# Crystals of space group Pna2_1: calculated lattice parameter b and density

Below are the lattice parameter b and density for 14 crystals of space group Pna2_1. All values come from SevenNet-l3i5 calculations that I ran in SevenNet.

```json
[
  {"crystal": "SiO2", "b (Å)": 7.1385, "density (g/cm³)": 2.1},
  {"crystal": "MgSiP2", "b (Å)": 8.0485, "density (g/cm³)": 2.2},
  {"crystal": "LiAlO2", "b (Å)": 6.3446, "density (g/cm³)": 2.6},
  {"crystal": "MgGeP2", "b (Å)": 8.1400, "density (g/cm³)": 2.9},
  {"crystal": "NaInS2", "b (Å)": 9.0029, "density (g/cm³)": 3.0},
  {"crystal": "MgSiN2", "b (Å)": 6.4945, "density (g/cm³)": 3.1},
  {"crystal": "LiInS2", "b (Å)": 8.1777, "density (g/cm³)": 3.3},
  {"crystal": "MgSiAs2", "b (Å)": 8.3908, "density (g/cm³)": 3.5},
  {"crystal": "MgGeAs2", "b (Å)": 8.4678, "density (g/cm³)": 4.0},
  {"crystal": "LiGaO2", "b (Å)": 6.4581, "density (g/cm³)": 4.0},
  {"crystal": "MgGeN2", "b (Å)": 6.6651, "density (g/cm³)": 4.3},
  {"crystal": "InAgS2", "b (Å)": 8.3539, "density (g/cm³)": 4.7},
  {"crystal": "ZnSiN2", "b (Å)": 6.3196, "density (g/cm³)": 4.8},
  {"crystal": "InCuO2", "b (Å)": 6.6104, "density (g/cm³)": 4.8}
]
```

I see no clear relation between lattice parameter b and density in this table.